### Computed data for crystals of three elements: maximum zone-centre phonon frequency without LO shift and volume per atom

We calculated the maximum zone-centre phonon frequency without LO shift and volume per atom of 6 crystals of three elements with SevenNet-l3i5 in SevenNet 0.13.0. The table collects the results.

| crystal | structure | max. phonon at Γ, no LO shift (cm⁻¹) | volume per atom (Å³) |
|---|---|---|---|
| TaPbSe2 | P-6m2 | 253.74 | 24.819 |
| Mg4Te3Se | P3m1 | 275.36 | 32.489 |
| MgCuP | Pnma | 296.22 | 14.906 |
| ZrCr2N3 | Immm | 512.07 | 10.080 |
| Zn2Sn2C3 | R3m | 684.59 | 14.593 |
| Cd2SiO4 | Pbam | 731.57 | 11.286 |

Of all entries, Cd2SiO4 has the highest maximum zone-centre phonon frequency without LO shift and TaPbSe2 the lowest maximum zone-centre phonon frequency without LO shift, with 731.57 cm⁻¹ and 253.74 cm⁻¹. In general, the volume per atom is smaller for crystals whose maximum zone-centre phonon frequency without LO shift is higher. Compared with TaPbSe2, Mg4Te3Se has the higher maximum zone-centre phonon frequency without LO shift (275.36 cm⁻¹ against 253.74 cm⁻¹), yet its volume per atom is larger, at 32.489 Å³ against 24.819 Å³.